## Films with (11-20) faces and their calculated surface energy and band gap

We computed the surface energy and band gap of 16 films with (11-20) faces with PBE in Quantum ESPRESSO 7.5. The values are listed below.

```
crystal             crystal structure    film  surface energy (J/m²)  band gap (eV)
Ga3SbAsP(11-20)                  P3m1   8.2 Å                   0.45           0.96
Si3C(11-20)                       R3m   5.1 Å                   1.02           0.00
CoPtO2(11-20)                    R-3m   8.6 Å                   1.59           0.00
CdHgSeS(11-20)                    R3m   4.3 Å                   0.16           1.54
TiInAs2(11-20)                   P3m1   8.4 Å                   0.22           0.00
SiC(11-20)                      P-6m2   6.2 Å                   1.78           0.79
TaMoCN(11-20)                    P3m1   5.9 Å                   2.41           0.00
SnPb2TeS2(11-20)                 P3m1   6.5 Å                   0.36           0.53
Al2CuAg(11-20)                    R3m   7.2 Å                   0.98           0.00
ZrHf3(11-20)                    P-6m2   8.0 Å                   1.80           0.00
Ti3Pt3SiGe2(11-20)               P3m1   6.3 Å                   1.95           0.00
HfTiN2(11-20)                   P-6m2   4.6 Å                   2.50           0.00
MgHgS2(11-20)                     R3m   4.1 Å                   0.23           2.48
Ga5Sb3As2(11-20)                  R3m   4.3 Å                   0.35           1.11
LiCl(11-20)                  wurtzite  11.8 Å                   0.20           5.86
ScInN2(11-20)                    R-3m   6.6 Å                   1.84           0.37
```

- Of all entries, HfTiN2(11-20) shows the highest surface energy, at 2.50 J/m², while CdHgSeS(11-20) shows the lowest surface energy, at 0.16 J/m².
- In most cases, a larger band gap goes together with a lower surface energy.
- SiC(11-20) is an exception to this trend: its band gap is larger than that of TiInAs2(11-20) (0.79 eV against 0.00 eV), yet its surface energy is higher (1.78 J/m² against 0.22 J/m²).
- The 3 crystals that contain nitrogen have a mean surface energy of 2.25 J/m², compared with 0.85 J/m² for the remaining crystals.